The table below lists 8 crystals that contain caesium with their band gap and density. All values were calculated with PBE in VASP.

```
crystal      structure  band gap (eV)  density (g/cm³)
CsCaCl3       P6_3/mmc          4.975             2.66
Cs2Rb2BrCl3       P4mm          4.572             3.60
Cs3BrCl2          Immm          4.446             3.28
Cs4PbCl6          R-3c          4.277             3.58
CsH          CsCl type          2.570             3.87
Cs2InBiCl6       Fm-3m          1.361             3.53
CsTlBr3          Fm-3m          0.413             4.59
Cs3Bi            Fm-3m          0.194             4.68
```

Looking at the density column, the values range from 2.66 g/cm³ for CsCaCl3 up to 4.68 g/cm³ for Cs3Bi. In most cases, the crystal with the higher density has the smaller band gap. Cs2Rb2BrCl3 and Cs2InBiCl6 go against this tendency. With a density of 3.60 g/cm³, Cs2Rb2BrCl3 is above Cs2InBiCl6 (3.53 g/cm³), while the band gap of Cs2Rb2BrCl3, 4.572 eV, is larger than that of Cs2InBiCl6, 1.361 eV. Although Cs2Rb2BrCl3 and Cs2InBiCl6 are close in density, at 3.60 g/cm³ and 3.53 g/cm³, their band gap is quite different (4.572 eV and 1.361 eV). Band gaps calculated with PBE are usually smaller than measured ones.